Calculated values of defect formation energy and maximum gap near the Fermi level are given for 10 point defects in crystals that contain aluminium. All calculations were carried out in Quantum ESPRESSO at the PBEsol level.

| crystal | crystal structure | defect | defect formation energy (eV) | max. gap near the Fermi level (eV) |
|---|---|---|---|---|
| AlInCdO4 | Imma | Al vacancy, cell of 27 atoms | 11.6 | 0.9 |
| Al2Ga3InN6 | P3m1 | In-on-N antisite (site 1 of 6), cell of 36 atoms | 6.7 | 1.0 |
| AlInSn2O6 | R3 | In interstitial, cell of 41 atoms | 2.9 | 0.8 |
| AlAs | wurtzite | Cu interstitial, cell of 37 atoms | 1.8 | 0.8 |
| Ga3AlN4 | P-43m | Ga-on-Al antisite, cell of 32 atoms | 1.7 | 2.2 |
| Al3Ga2InP6 | Cm | In-on-Ga antisite (site 2 of 2), cell of 36 atoms | 0.5 | 1.4 |
| AlGa2InP4 | I-42m | Ga-on-In antisite, cell of 32 atoms | −0.4 | 1.4 |
| ScAlBi2O6 | R3 | Al-on-Bi antisite (site 2 of 2), cell of 30 atoms | −2.5 | 2.7 |
| Al2GaInO6 | R3 | Al-on-Ga antisite, cell of 40 atoms | −2.9 | 3.2 |
| AlGaO3 | R-3 | Al-on-Ga antisite, cell of 40 atoms | −2.9 | 4.2 |

An inverse relation between defect formation energy and maximum gap near the Fermi level is observed: a higher defect formation energy mostly goes with a smaller maximum gap near the Fermi level. A counterexample is the In-on-N antisite in Al2Ga3InN6, whose defect formation energy (6.7 eV) is higher than that of the Cu interstitial in AlAs (1.8 eV) but whose maximum gap near the Fermi level (1.0 eV) is larger than the value for the Cu interstitial in AlAs (0.8 eV). Separating the 6 crystals that contain indium from the others gives mean maximum gaps near the Fermi level of 1.4 eV and 2.5 eV, respectively.

The defects are neutral, and their energies refer to atoms exchanged with the pure elements.